# Point defects in crystals that contain aluminium, calculated distance to the site's neighbours, change in volume per atom and maximum gap near the Fermi level

This page collects calculated distance to the site's neighbours, change in volume per atom and maximum gap near the Fermi level for 8 point defects in crystals that contain aluminium. The calculations used PBEsol in VASP.

| crystal | crystal structure | defect | mean distance to neighbours (Å) | change in volume (%) | max. gap near the Fermi level (eV) |
|---|---|---|---|---|---|
| Al2Ga2AsP3 | Pm | 12.5% Pb, +3.6% biaxial strain in the (100) plane | 2.71 | 0.806 | 0.51 |
| ScAlN2 | C2/m | Ga-doped, +1% biaxial strain in the (001) plane, cell of 32 atoms | 2.17 | 0.326 | 0.70 |
| AlInS3 | R3c | Pb-doped, cell of 30 atoms | 2.77 | 1.160 | 0.70 |
| Al5InAs6 | Cm | 20% Zn | 2.45 | -0.709 | 1.15 |
| Al2Ga3As2P3 | Cm | 16.7% Mg | 2.51 | 0.882 | 1.25 |
| Mg3Al2O6 | R3m | Ga-doped, cell of 44 atoms | 1.91 | 0.880 | 3.09 |
| Al3GaO6 | R3 | 16.7% Si | 1.82 | 2.167 | 3.64 |
| AlN | rock salt | 12.5% C | 2.04 | 2.055 | 3.65 |

Where the maximum gap near the Fermi level is larger, the distance to the site's neighbours is usually smaller. An example against the trend: Al2Ga3As2P3 with 16.7% Mg has a maximum gap near the Fermi level of 1.25 eV, Ga-doped ScAlN2 one of 0.70 eV. The distance to the site's neighbours of Al2Ga3As2P3 with 16.7% Mg is 2.51 Å, which is larger than 2.17 Å for Ga-doped ScAlN2.